**The formation energy and mean nearest-neighbour distance of crystals that contain tungsten**

For 14 crystals that contain tungsten, the formation energy and mean nearest-neighbour distance were calculated with rev-vdW-DF2, using VASP 6.6.1, and are collected in the table below.

| crystal | structure | formation energy (eV/atom) | mean nearest-neighbour distance (Å) |
|---|---|---|---|
| CrWO6 | Amm2 | −1.9464 | 1.72 |
| TaWO4 | I-4m2 | −2.3710 | 2.00 |
| WMo3S8 | Pmm2 | −1.0228 | 2.41 |
| WMoS4 | Cc | −1.0057 | 2.41 |
| ReWSe2S2 | P3m1 | −0.4931 | 2.45 |
| W2TeSe2S | P3m1 | −0.4910 | 2.54 |
| WMoSe4 | Cc | −0.6169 | 2.54 |
| W2TeSe3 | Pmn2_1 | −0.4130 | 2.58 |
| Re2W2Te5S3 | Pm | −0.1901 | 2.58 |
| WTeS | P-6m2 | −0.4274 | 2.58 |
| TiWP2I2 | P-6m2 | 0.0659 | 2.60 |
| ZrWSe4 | P2/m | −0.7753 | 2.60 |
| W2Te3S | Pm | −0.2246 | 2.62 |
| WMo3Te7Se | P3m1 | −0.2473 | 2.70 |

On the whole, the mean nearest-neighbour distance and the formation energy rise together: where the mean nearest-neighbour distance is larger, the formation energy is mostly higher too. Compare ZrWSe4 with W2TeSe2S: the mean nearest-neighbour distance is larger for ZrWSe4 (2.60 Å) than for W2TeSe2S (2.54 Å), while the formation energy of ZrWSe4 (−0.7753 eV/atom) is lower than that of W2TeSe2S (−0.4910 eV/atom). This is an exception to the tendency.